I calculated the volume per atom and formation energy of 7 crystals that contain carbon with PBEsol, using VASP 6.6.1, and collect the results in the table below. The mean atomic mass is given for reference and comes from the chemical formula, not from any calculation.

\begin{tabular}{lrrrr}
\hline
crystal & structure & volume per atom (Å³) & mean atomic mass (u) & formation energy (eV/atom) \\
\hline
GeCO4 & Cc & 11.1 & 24.77 & -1.3445 \\
HfTi5C2N2 & C2 & 11.8 & 46.99 & -1.1822 \\
TaNbC2 & P2/m & 11.0 & 74.47 & -0.6613 \\
CaZrC4 & P-1 & 12.7 & 29.89 & -0.0120 \\
Si9C & I-4 & 17.6 & 26.48 & 0.0502 \\
Si22SnC & Amm2 & 19.5 & 31.19 & 0.0735 \\
Ge5Pb4C & R3m & 27.6 & 120.40 & 0.6164 \\
\hline
\end{tabular}

The volume per atom ranges from 11.0 Å³ for TaNbC2 to 27.6 Å³ for Ge5Pb4C. The volume per atom and the formation energy broadly go together in this table. A larger volume per atom usually comes with a higher formation energy. I find a departure from this tendency in GeCO4 and TaNbC2. The volume per atom is 11.1 Å³ for GeCO4 and 11.0 Å³ for TaNbC2, so it is larger for GeCO4, yet the formation energy of GeCO4, -1.3445 eV/atom, is lower than the -0.6613 eV/atom of TaNbC2.